The table lists the density and volume per atom of 11 crystals of space group Amm2, calculated with r2SCAN in VASP. The mean atomic mass is not calculated but follows from the formula.

| crystal | mean atomic mass (u) | density (g/cm³) | volume per atom (Å³) |
|---|---|---|---|
| CrW2CN2 | 76.6 | 13.222 | 9.62 |
| Ti3CoPd2Ge3 | 70.4 | 7.854 | 14.88 |
| AlB3P4 | 22.9 | 2.746 | 13.86 |
| ZnIn2SnP4 | 67.2 | 4.620 | 24.16 |
| Nb6SiC2N3 | 54.3 | 7.444 | 12.11 |
| FeNiCu5Pt | 78.4 | 10.769 | 12.09 |
| CuAgC4N6 | 25.3 | 3.042 | 13.81 |
| InAuSn | 143.5 | 9.749 | 24.44 |
| AlB3N4 | 14.4 | 3.404 | 7.04 |
| AlB3As4 | 44.9 | 4.645 | 16.05 |
| Zr3HfO8 | 48.3 | 7.159 | 11.21 |

Density and mean atomic mass tend to rise together: a higher density mostly means a higher mean atomic mass. The tendency fails for CrW2CN2 compared with InAuSn: density 13.222 g/cm³ against 9.749 g/cm³, yet mean atomic mass 76.6 u against 143.5 u, so its mean atomic mass is lower despite its higher density.

InAuSn has heavier atoms than CrW2CN2 but is still less dense, since its volume per atom of 24.44 Å³ exceeds the 9.62 Å³ of CrW2CN2. The density ranges from 2.746 g/cm³ for AlB3P4 to 13.222 g/cm³ for CrW2CN2.